Calculated lattice parameter c, lattice parameter b and mean nearest-neighbour distance of crystals of space group P1 that contain germanium

The table lists the lattice parameter c, lattice parameter b and mean nearest-neighbour distance of 7 crystals of space group P1 that contain germanium, which we calculate with PBEsol in SIESTA 5.4.2.

```
crystal         c (Å)  b (Å)  mean nearest-neighbour distance (Å)
GeSn3Se3S5     7.3988   7.33                                 2.55
Si4Ge6SnPb     7.1117   7.11                                 2.45
Ni2PtRuSi2Ge2  6.5054   6.19                                 2.36
SiGeSnO6       5.7600   5.05                                 1.72
LuScSiGeO7     5.5193   5.44                                 1.77
SiGe3N4O2      5.4164   5.42                                 1.75
Si3GeN4O2      5.2975   5.29                                 1.69
```

The lattice parameter b spans from 5.05 Å for SiGeSnO6 to 7.33 Å for GeSn3Se3S5. The mean nearest-neighbour distance and the lattice parameter b tend to move together: where the mean nearest-neighbour distance is larger, the lattice parameter b is usually larger too. A case that does not fit is the comparison of SiGeSnO6 (mean nearest-neighbour distance 1.72 Å, lattice parameter b 5.05 Å) with Si3GeN4O2 (mean nearest-neighbour distance 1.69 Å, lattice parameter b 5.29 Å), where the larger mean nearest-neighbour distance is accompanied by a smaller lattice parameter b. For the 4 crystals that contain oxygen, the mean lattice parameter b is 5.30 Å, compared with 6.88 Å for the rest.